# Calculated mean nearest-neighbour distance and density for crystals of space group Pm that contain arsenic

The table below gives the mean nearest-neighbour distance and density of 17 crystals of space group Pm that contain arsenic, calculated with r2SCAN in the unnamed plane-wave code. The column for mean atomic mass follows from each formula alone and is independent of the calculations.

| crystal | mean atomic mass (u) | mean nearest-neighbour distance (Å) | density (g/cm³) |
|---|---|---|---|
| Li4Mn3FeAs4O16 | 29 | 1.81 | 4.2 |
| Al4SbAsP2 | 46 | 2.42 | 3.3 |
| Al6In2As5N3 | 51 | 2.13 | 4.6 |
| Al3GaAs3P | 51 | 2.41 | 3.8 |
| Al4Ga2In2As5N3 | 56 | 2.13 | 5.0 |
| Al3GaSb2AsP | 63 | 2.47 | 4.1 |
| Ga4In4AsP7 | 64 | 2.42 | 4.6 |
| Ga4SbAsP2 | 67 | 2.41 | 4.9 |
| Ga6Sb2AsP3 | 69 | 2.42 | 4.9 |
| AlGa7As8 | 70 | 2.45 | 5.1 |
| AlGa2InSb2As2 | 84 | 2.55 | 5.2 |
| In4As3P | 89 | 2.60 | 5.3 |
| Al2In2BiAs3 | 90 | 2.54 | 5.4 |
| In4SbAsP2 | 90 | 2.60 | 5.2 |
| AlIn5Sb4AsN | 98 | 2.51 | 5.6 |
| In3SbAs2 | 103 | 2.67 | 5.6 |
| AlIn5Sb4As2 | 103 | 2.68 | 5.4 |

The density and the mean atomic mass broadly rise together: entries whose density is higher mostly have a mean atomic mass that is higher too. An exception is Al6In2As5N3 compared with Al3GaSb2AsP: although the density of Al6In2As5N3 is higher (4.6 g/cm³ against 4.1 g/cm³), its mean atomic mass is lower (51 u against 63 u). The less dense crystal is Al3GaSb2AsP, even though its atoms are heavier than those of Al6In2As5N3. This is because they take up more space (25.2 Å³ per atom, compared with 18.3 Å³). Averaged over the 10 crystals that contain indium, the density is 5.2 g/cm³. For the remaining crystals the average is 4.3 g/cm³.

Some of the crystals considered exist only on paper, and calculations of this type give no indication of whether all of them can be made.